The table below lists the change in volume per atom and distance to the site's neighbours of 9 point defects in crystals that contain antimony, all calculated with rev-vdW-DF2 in CP2K.

```
crystal      crystal structure                                           defect  change in volume (%)  mean distance to neighbours (Å)
SnBiSbTe4                  R3m                       Ge-doped, cell of 28 atoms                  -2.1                             3.12
In4Sb3As                 P-43m                                         12.5% Sn                   1.7                             2.88
LiSb                    P4/mmm                       Au-doped, cell of 32 atoms                   0.2                             3.14
ZrTiAl2Sb2                F222                                         12.5% As                  -1.8                             3.15
Al2In4Sb3P3                 Cm                                         16.7% Ge                   0.0                             2.76
In4SbP3                  P-43m                       Ge-doped, cell of 32 atoms                  -1.3                             2.61
LiSbS2                    C2/c  25% Sn, +0.5% biaxial strain in the (100) plane                  -0.6                             2.76
Ga2In3Sb5                   Cm                       Si-doped, cell of 30 atoms                   0.4                             2.68
Ca3Ag3SbAs2              P-62m                       Au-doped, cell of 54 atoms                  -0.1                             3.19
```

Of all crystals in the table, Au-doped Ca3Ag3SbAs2 has the largest distance to the site's neighbours (3.19 Å) and Ge-doped In4SbP3 the smallest distance to the site's neighbours (2.61 Å). We see no clear connection between the distance to the site's neighbours and the change in volume per atom here. Crystals that contain indium (4 of them) have a mean distance to the site's neighbours of 2.73 Å, compared with 3.07 Å for the others. For Ge-doped SnBiSbTe4 and Au-doped LiSb the distance to the site's neighbours is nearly the same (3.12 Å vs. 3.14 Å), but the change in volume per atom differs noticeably (-2.1 % vs. 0.2 %).